# Calculated mean nearest-neighbour distance and density for a set of crystals of space group P4/mmm that contain copper

Here we give the mean nearest-neighbour distance and density for 15 crystals of space group P4/mmm that contain copper. These are calculated values, obtained with PET-OMat-S in UPET. The mean atomic mass column needs no calculation, since it is fixed by the formula of each crystal.

```
crystal     mean nearest-neighbour distance (Å)  mean atomic mass (u)  density (g/cm³)
ScHfCu2                                   2.791                    88             8.49
In2Cu                                     2.778                    98             7.39
MgCuPI                                    2.727                    61             4.89
Ti3Cu2Mo                                  2.672                    61             6.75
AlCuPt2                                   2.668                   120            14.17
Ni4CuAgSb2                                2.608                    81             9.53
MgCuPBr                                   2.588                    50             4.40
Cu3Os                                     2.573                    95            12.54
Al4CuIr                                   2.556                    61             5.93
Al4Cu15                                   2.546                    56             7.33
RbCu4S3                                   2.470                    54             4.96
Cu4As2S                                   2.452                    62             6.05
MgCuPCl                                   2.436                    39             3.63
SrCaCu2O4                                 2.110                    40             5.18
Ba2LuCu3O6                                2.081                    61             6.77
```

Where the mean atomic mass is higher, the density is usually higher too. The trend has exceptions. Cu4As2S has a higher mean atomic mass than Al4Cu15 (62 u against 56 u), yet its density, 6.05 g/cm³, is lower than that of Al4Cu15, 7.33 g/cm³. One might expect Cu4As2S to be denser than Al4Cu15, since its atoms are heavier. They also take up more room, however (17.1 Å³ per atom against 12.6 Å³), and this outweighs the extra mass. The tendency fails for In2Cu and Ni4CuAgSb2 as well. Although In2Cu is the one with the higher mean atomic mass, at 98 u versus 81 u, its density of 7.39 g/cm³ is lower than the 9.53 g/cm³ of Ni4CuAgSb2. In2Cu is less dense than Ni4CuAgSb2 even though its atoms are heavier. The reason is the volume per atom: 22.0 Å³ for In2Cu against 14.2 Å³ for Ni4CuAgSb2.